# Volumes per atom of crystals of two elements

Table of volumes per atom for 18 crystals of two elements. The calculations were done in VASP with r2SCAN+rVV10. The column for mean atomic mass is just taken from the formula, no calculation involved.

| crystal | structure | volume per atom (Å³) | mean atomic mass (u) |
|---|---|---|---|
| SiO2 | rutile | 7.75 | 20.03 |
| Li2O | antifluorite | 7.89 | 9.96 |
| BN | P6_3/mmc | 8.95 | 12.41 |
| MgO | rock salt | 9.16 | 20.15 |
| ZrB2 | P6/mmm | 10.25 | 37.61 |
| AlCo3 | Cu3Au type | 11.41 | 50.95 |
| BP | zinc blende | 11.60 | 20.89 |
| Al2O3 | Pnnm | 12.92 | 20.39 |
| TiAl3 | Pmm2 | 15.88 | 32.20 |
| TiAl | CsCl type | 15.88 | 37.42 |
| MgS | rock salt | 17.38 | 28.18 |
| MgSe | rock salt | 20.23 | 51.64 |
| PtSe2 | fluorite | 20.28 | 117.67 |
| SnS | Pnma | 24.62 | 75.38 |
| MoS2 | Ibam | 25.54 | 53.36 |
| HgSe | zinc blende | 29.23 | 139.78 |
| BaCu | rock salt | 35.44 | 100.44 |
| NaI | zinc blende | 43.30 | 74.95 |

Of all crystals in the table, NaI has the largest volume per atom (43.30 Å³) and SiO2 the smallest volume per atom (7.75 Å³). There is a general tendency for a larger volume per atom to come with a higher mean atomic mass.

Compare MgS with AlCo3: volume per atom is 17.38 Å³ and 11.41 Å³, mean atomic mass is 28.18 u and 50.95 u. So MgS has the larger volume per atom but the lower mean atomic mass. The volume per atom climbs steadily down the group: MgO 9.16 Å³, MgS 17.38 Å³, MgSe 20.23 Å³. MgSe and PtSe2 sit side by side in volume per atom, at 20.23 Å³ and 20.28 Å³, but come apart in mean atomic mass, at 51.64 u and 117.67 u.